This table gathers 10 crystals that contain indium and gives the volume per atom, elastic constant C13 and elastic constant C12 of each, as PET-OMat-S predicts them in UPET.

| crystal | structure | volume per atom (Å³) | C13 (GPa) | C12 (GPa) |
|---|---|---|---|---|
| InFeCuMo | P4mm | 15.0 | 89.5 | 99 |
| In5Sb4P | R3m | 34.5 | 21.1 | 29 |
| InCoCu2 | P4mm | 13.8 | 112.4 | 122 |
| TiInN2 | P4/mmm | 11.5 | 131.6 | 118 |
| LiInTe2 | P3m1 | 30.7 | 16.0 | 35 |
| Ga6InSb4As3 | R3m | 28.3 | 24.1 | 29 |
| Sc3InN4 | R-3m | 11.9 | 89.1 | 101 |
| In3Ni2Au3Pd4 | P3m1 | 16.6 | 85.1 | 119 |
| Al3GaIn2As6 | P3m1 | 25.5 | 28.1 | 41 |
| AlInCu2Pt2 | P-6m2 | 14.9 | 85.2 | 160 |

The largest volume per atom belongs to In5Sb4P (34.5 Å³) and the smallest to TiInN2 (11.5 Å³). Where the volume per atom is larger, the elastic constant C13 tends to be lower. The trend does not hold for InFeCuMo and Sc3InN4. The volume per atom of InFeCuMo (15.0 Å³) exceeds that of Sc3InN4 (11.9 Å³), while the elastic constant C13 of InFeCuMo (89.5 GPa) is higher than the 89.1 GPa of Sc3InN4.